A computational survey of lattice parameter c, mean nearest-neighbour distance and band gap in crystals of space group I-42d

This table collects RPBE results for the lattice parameter c, mean nearest-neighbour distance and band gap of 7 crystals of space group I-42d. I performed the calculations with SIESTA.

| crystal | c (Å) | mean nearest-neighbour distance (Å) | band gap (eV) |
|---|---|---|---|
| SiO2 | 7.39 | 1.64 | 6.240 |
| LiBS2 | 8.34 | 2.09 | 2.731 |
| AuBS2 | 8.95 | 2.13 | 1.559 |
| SnO2 | 8.25 | 2.01 | 2.233 |
| CO2 | 6.03 | 1.41 | 7.595 |
| GeO2 | 7.70 | 1.80 | 3.417 |
| AgBS2 | 8.65 | 2.13 | 2.270 |

I observe a tendency for the lattice parameter c to decrease as the band gap increases, with some exceptions. An exception is found for LiBS2 and SnO2: the band gap of LiBS2 is larger (2.731 eV against 2.233 eV), yet its lattice parameter c is larger (8.34 Å against 8.25 Å). Among the crystals, 3 contain sulfur. Their mean band gap is 2.187 eV, compared with 4.871 eV for the others. As is usual for RPBE, the band gaps reported here are likely smaller than the measured values.